### Computed distance to the site's neighbours, density of states near the Fermi level and change in volume per atom for point defects in crystals that contain thallium

For 7 point defects in crystals that contain thallium, the distance to the site's neighbours, density of states near the Fermi level and change in volume per atom were obtained from r2SCAN calculations in the unnamed plane-wave code and are collected in the following table.

| crystal | crystal structure | defect | mean distance to neighbours (Å) | DOS within 0.4 eV of the Fermi level (states/eV per atom) | change in volume (%) |
|---|---|---|---|---|---|
| InTlBi2 | Pmma | 25% Mg | 3.451 | 0.46 | -1.765 |
| CaTl | CsCl type | 3.12% Hf | 3.140 | 0.48 | -0.861 |
| NaIn2TlC2 | P-6m2 | Zn-doped, cell of 24 atoms | 3.606 | 0.26 | -0.634 |
| Tl | hcp | Pb-doped, −1% biaxial strain in the (0001) plane, cell of 36 atoms | 3.504 | 0.42 | -0.034 |
| TlBAsP | R3m | 14.3% Ge | 2.228 | 0.13 | -1.058 |
| AlTlNi6N2 | P4/mmm | 8.33% Zn | 1.998 | 0.45 | 2.536 |
| Th3Tl5 | Cmcm | Sn-doped, cell of 32 atoms | 3.305 | 0.57 | -0.140 |

No consistent trend linking the distance to the site's neighbours to the change in volume per atom can be identified from the values listed. Among the crystals considered, AlTlNi6N2 with 8.33% Zn has the largest change in volume per atom, at 2.536 %, while the smallest change in volume per atom, -1.765 %, is obtained for InTlBi2 with 25% Mg.